### Results for manganese-doped crystals, distance to the site's neighbours and substitution energy

The table lists distance to the site's neighbours and substitution energy for 10 manganese-doped crystals, all calculated with PET-OMat-S in UPET 0.3.1.

\begin{tabular}{lrrrr}
\hline
crystal & crystal structure & defect & mean distance to neighbours (Å) & substitution energy (eV) \\
\hline
HfV2 & cubic Laves & Mn-doped, cell of 24 atoms & 3.00 & 0.46 \\
Au5Sn & R32 & Mn-doped, cell of 24 atoms & 2.94 & 0.04 \\
Nb2W & P-3m1 & Mn-doped, +1\% biaxial strain in the (0001) plane, cell of 27 atoms & 2.79 & 0.29 \\
TaRe & Cmmm & Mn-doped, cell of 32 atoms & 2.76 & 0.43 \\
Ti2NbMoSi4 & Pmm2 & Mn-doped, cell of 32 atoms & 2.64 & 0.74 \\
WSi2 & P6\_222 & Mn-doped, cell of 27 atoms & 2.58 & 0.12 \\
Cu & fcc & Mn-doped, cell of 27 atoms & 2.57 & 0.38 \\
SiGe5 & C222\_1 & Mn-doped, cell of 24 atoms & 2.43 & 1.61 \\
SiGe & P-6m2 & Mn-doped, cell of 36 atoms & 2.42 & 1.84 \\
WMoN2 & P6\_3/mmc & Mn-doped, cell of 32 atoms & 2.21 & -0.44 \\
\hline
\end{tabular}

Knowing the distance to the site's neighbours of a crystal here says little about its substitution energy. Looking down the distance to the site's neighbours column, the values run from 2.21 Å for Mn-doped WMoN2 to 3.00 Å for Mn-doped HfV2.